Density, band gap and volume per atom of crystals that contain fluorine

The table lists the density, band gap and volume per atom of 10 crystals that contain fluorine, calculated with AM05 in ABINIT 10.8.3. The mean atomic mass column is derived from the formula, not computed.

| crystal | density (g/cm³) | mean atomic mass (u) | band gap (eV) | volume per atom (Å³) |
|---|---|---|---|---|
| AlF3 (ReO3 type) | 2.96 | 21.0 | 7.696 | 11.767 |
| Al2GaF9 (P-3m1) | 3.30 | 24.6 | 6.209 | 12.339 |
| ScF3 (ReO3 type) | 2.57 | 25.5 | 6.184 | 16.456 |
| GaF3 (ReO3 type) | 3.89 | 31.7 | 4.258 | 13.527 |
| BaLiF3 (cubic perovskite) | 5.25 | 40.3 | 6.642 | 12.722 |
| BaNaF3 (cubic perovskite) | 4.77 | 43.5 | 6.124 | 15.136 |
| BaAgF3 (cubic perovskite) | 5.44 | 60.4 | 0.218 | 18.455 |
| AgF (rock salt) | 7.06 | 63.4 | 0.000 | 14.915 |
| RbHgF3 (cubic perovskite) | 5.96 | 68.6 | 0.502 | 19.109 |
| PbF2 (fluorite) | 7.81 | 81.7 | 4.405 | 17.379 |

The volume per atom ranges from 11.767 Å³ for AlF3 to 19.109 Å³ for RbHgF3. Crystals with a higher mean atomic mass mostly have a larger volume per atom as well. One exception is BaLiF3 compared with ScF3: a higher mean atomic mass (40.3 u against 25.5 u), but a smaller volume per atom (12.722 Å³ against 16.456 Å³). With AM05, band gaps typically come out smaller than in measurements.